In this section we look at 15 point defects in crystals that contain nitrogen, whose defect formation energy, maximum shift of a host atom, outward shift of the neighbours and density of states near the Fermi level were calculated with PBEsol in VASP and are given in the table below.

| crystal | crystal structure | defect | defect formation energy (eV) | max. shift of a host atom (Å) | mean outward shift of neighbours (Å) | DOS within 0.4 eV of the Fermi level (states/eV per atom) |
|---|---|---|---|---|---|---|
| Ti5CN4 | C2/m | C-on-N antisite (site 2 of 2), cell of 30 atoms | 1.9 | 0.02 | −0.01 | 0.3 |
| ZrHfTiN3 | P3m1 | Zr-on-Ti antisite, cell of 24 atoms | 0.1 | 0.06 | 0.05 | 0.3 |
| ZrHfN2 | P4/nmm | Hf vacancy, cell of 31 atoms | 3.0 | 0.08 | 0.08 | 0.3 |
| TaNb3N4 | Pmm2 | Nb vacancy (site 3 of 3), cell of 31 atoms | 2.2 | 0.10 | 0.07 | 0.3 |
| Nb2CN | Pmmn | C-on-N antisite, cell of 32 atoms | 1.1 | 0.07 | −0.06 | 0.4 |
| MoN | P6_3mc | Mo vacancy (site 1 of 2), cell of 31 atoms | 1.4 | 0.13 | 0.00 | 0.4 |
| VMoN2 | P-3m1 | Mo vacancy, cell of 35 atoms | 1.9 | 0.11 | 0.01 | 0.4 |
| Al3InAsN3 | P3m1 | As-on-N antisite (next to 1 Al), +3% biaxial strain in the (0001) plane, cell of 32 atoms | 2.4 | 0.79 | 0.79 | 0.1 |
| YSc5N6 | P-3m1 | N vacancy (site 3 of 3), cell of 35 atoms | 3.2 | 0.11 | 0.11 | 0.1 |
| Ta6CN2 | P312 | N vacancy (site 2 of 2), cell of 26 atoms | 3.9 | 0.03 | 0.01 | 0.4 |
| NbMo3N4 | P-6m2 | N vacancy (next to 6 Mo), cell of 31 atoms | 1.8 | 0.07 | 0.00 | 0.4 |
| WMoN2 | Imm2 | W-on-Mo antisite (site 2 of 2), cell of 24 atoms | 0.5 | 0.02 | −0.02 | 0.5 |
| AlIn2Sb2N | P3m1 | In vacancy (3-fold site), cell of 23 atoms | 1.2 | 0.95 | 0.38 | 0.3 |
| HfTiCN | P4/mmm | Hf vacancy, −1% biaxial strain in the (001) plane, cell of 31 atoms | 5.4 | 0.10 | 0.05 | 0.2 |
| ScZr2CN2 | P3m1 | C vacancy, cell of 23 atoms | 1.2 | 0.09 | 0.08 | 0.2 |

Of the crystals in the table, the As-on-N antisite in Al3InAsN3 has the largest outward shift of the neighbours, 0.79 Å, and the C-on-N antisite in Nb2CN the smallest, −0.06 Å. On the whole, crystals with a larger outward shift of the neighbours tend to have a lower density of states near the Fermi level, although the trend is not without exceptions. The Mo vacancy in VMoN2 is one case that doesn't fit. Its outward shift of the neighbours of 0.01 Å is larger than the −0.01 Å of the C-on-N antisite in Ti5CN4. Its density of states near the Fermi level of 0.4 states/eV per atom is higher than the 0.3 states/eV per atom of the C-on-N antisite in Ti5CN4. We treat the defects as neutral, with energies that refer to exchanging atoms with the pure elements.